**Calculated defect formation energy and maximum gap near the Fermi level: point defects in crystals that contain carbon**

For 11 point defects in crystals that contain carbon, we calculated the defect formation energy and maximum gap near the Fermi level with PBEsol, using SIESTA. The results are collected in the table.

\begin{tabular}{lrrrr}
\hline
crystal & crystal structure & defect & defect formation energy (eV) & max. gap near the Fermi level (eV) \\
\hline
VInC2 & R3m & F interstitial, cell of 29 atoms & -0.8 & 0.81 \\
HfC & zinc blende & Cu interstitial, cell of 33 atoms & -0.7 & 0.29 \\
TiSiC2 & P3m1 & Ti-on-Si antisite, cell of 36 atoms & -0.6 & 1.03 \\
SrC2 & I4/mmm & H interstitial, cell of 25 atoms & 0.3 & 1.30 \\
LiC & Immm & H interstitial, −1.2\% biaxial strain in the (001) plane, cell of 33 atoms & 1.0 & 2.18 \\
SnC & I-4m2 & H interstitial, −1.5\% biaxial strain in the (001) plane, cell of 33 atoms & 2.0 & 0.46 \\
Na2PdC2 & P-3m1 & Pd-on-Na antisite, −2\% biaxial strain in the (0001) plane, cell of 30 atoms & 2.2 & 0.46 \\
NiCO3 & R-3c & Ni vacancy, cell of 39 atoms & 2.3 & 0.84 \\
GeSiC2 & R3m & Ge-on-C antisite (next to 1 Ge and 3 Si), cell of 28 atoms & 3.2 & 1.17 \\
SiC & P6\_3mc & C vacancy (site 2 of 3), cell of 47 atoms & 3.9 & 0.63 \\
BC2N & P222\_1 & N interstitial, −0.8\% biaxial strain in the (010) plane, cell of 65 atoms & 7.8 & 0.86 \\
\hline
\end{tabular}

In this table, the maximum gap near the Fermi level and the defect formation energy show no clear relation.

The defect energies are for neutral defects, with atoms exchanged with the pure elements.